Formation energy, density and mean nearest-neighbour distance for a set of crystals of three elements

Below are calculated values of formation energy, density and mean nearest-neighbour distance for 16 crystals of three elements. The calculations used PW91 in VASP. The mean atomic mass needs no calculation. The formula fixes it.

| crystal | structure | mean atomic mass (u) | formation energy (eV/atom) | density (g/cm³) | mean nearest-neighbour distance (Å) |
|---|---|---|---|---|---|
| ZrW2Mo | P2/m | 138.7 | 0.07 | 13.449 | 2.76 |
| YZnPt | I4mm | 116.5 | −0.80 | 9.882 | 2.86 |
| Nb6AlIr | Pm-3 | 97.1 | −0.33 | 9.187 | 2.66 |
| NiPtAs4 | P2_1/c | 92.2 | −0.37 | 8.734 | 2.43 |
| ZnNiCu2 | P4/mmm | 62.8 | −0.12 | 8.633 | 2.55 |
| LaCu2Si | R-3m | 73.5 | −0.39 | 6.485 | 2.60 |
| ZnFeO2 | P4/mmm | 38.3 | −1.07 | 6.236 | 2.14 |
| HfAl8Co4 | I4/mmm | 48.5 | −0.51 | 5.836 | 2.52 |
| MgCdSe2 | R-3m | 73.7 | −0.87 | 5.473 | 2.80 |
| ZrTiO4 | P-4m2 | 33.8 | −3.21 | 5.187 | 1.99 |
| Al3InO6 | R3 | 29.2 | −2.70 | 4.987 | 1.91 |
| MnZnSe2 | R3m | 69.6 | −0.51 | 4.684 | 2.50 |
| CaCuO2 | P4/mmm | 33.9 | −1.87 | 4.674 | 2.08 |
| Cr2MoO9 | Cmmm | 28.7 | −1.55 | 3.476 | 1.82 |
| NaAlGe | P4/nmm | 40.9 | −0.22 | 3.118 | 2.81 |
| Mg2SeS | F-43m | 39.9 | −1.37 | 2.665 | 2.50 |

A higher mean atomic mass usually goes with a higher density here. This is a tendency, not a strict rule. MnZnSe2 and ZnFeO2 do not fit the tendency. The mean atomic mass is 69.6 u for MnZnSe2 and 38.3 u for ZnFeO2. The density is 4.684 g/cm³ for MnZnSe2 and 6.236 g/cm³ for ZnFeO2, so the density of MnZnSe2 is lower. MnZnSe2 is less dense than ZnFeO2 although its atoms are heavier. The reason is volume. Each atom of MnZnSe2 occupies 24.7 Å³, each atom of ZnFeO2 10.2 Å³. Since density is mass over volume per atom, the extra room outweighs the extra mass. Likewise, NaAlGe has a higher mean atomic mass than ZrTiO4, at 40.9 u compared with 33.8 u. Its density of 3.118 g/cm³ is nevertheless lower than the 5.187 g/cm³ of ZrTiO4. More room per atom explains why NaAlGe is less dense than ZrTiO4. The volume per atom is 21.8 Å³ for NaAlGe and 10.8 Å³ for ZrTiO4. This difference outweighs the heavier atoms of NaAlGe. Density depends on nothing but these two quantities. The 3 crystals that contain selenium have a mean density of 4.274 g/cm³. The others have a mean of 6.914 g/cm³.